Below are volume per atom and density of 19 crystals of two elements. None of the values is measured. They were computed in GPAW with rSCAN. Mean atomic mass is derived from the formula. It is not an output of the calculations.

```
crystal,structure,volume per atom (Å³),density (g/cm³),mean atomic mass (u)
NbN,WC type,10.8,8.255,53.5
NbN,rock salt,10.6,8.363,53.5
SiSn2,P3m1,29.7,4.943,88.5
NbAs,I4_1md,17.5,7.963,83.9
CdF2,fluorite,12.9,6.432,50.1
MnGa4,Im-3m,17.2,6.441,66.8
Si5C,P3m1,16.7,2.520,25.4
Si5C3,P-43m,12.5,2.928,22.1
CrC,WC type,8.2,6.514,32.0
AlRu,CsCl type,13.3,8.000,64.0
TaAs,WC type,17.3,12.245,127.9
LiBr,wurtzite,25.2,2.861,43.4
HfH2,fluorite,8.7,11.524,60.2
MgO,zinc blende,11.9,2.820,20.2
TaAl,WC type,17.1,10.121,104.0
SnSb,NiAs type,29.3,6.817,120.2
LuF3,ReO3 type,19.5,4.949,58.0
LaAl6,Pm-3m,31.4,2.273,43.0
GaP,NiAs type,16.9,4.938,50.3
```

At the top of the density range is TaAs, with 12.245 g/cm³. At the bottom is LaAl6, with 2.273 g/cm³. The trend is positive. A higher density usually comes with a higher mean atomic mass. Not every pair fits. For NbN (WC type), the density is 8.255 g/cm³, higher than the 4.943 g/cm³ of SiSn2. Its mean atomic mass of 53.5 u is lower than the 88.5 u of SiSn2. SiSn2 has the heavier atoms. Yet NbN (WC type) is the denser crystal. The atoms of SiSn2 occupy 29.7 Å³ each, against 10.8 Å³. Density is mass over volume per atom. The extra volume outweighs the extra mass. A mean density of 3.464 g/cm³ holds for the 3 crystals that contain silicon. The remaining ones average 6.907 g/cm³.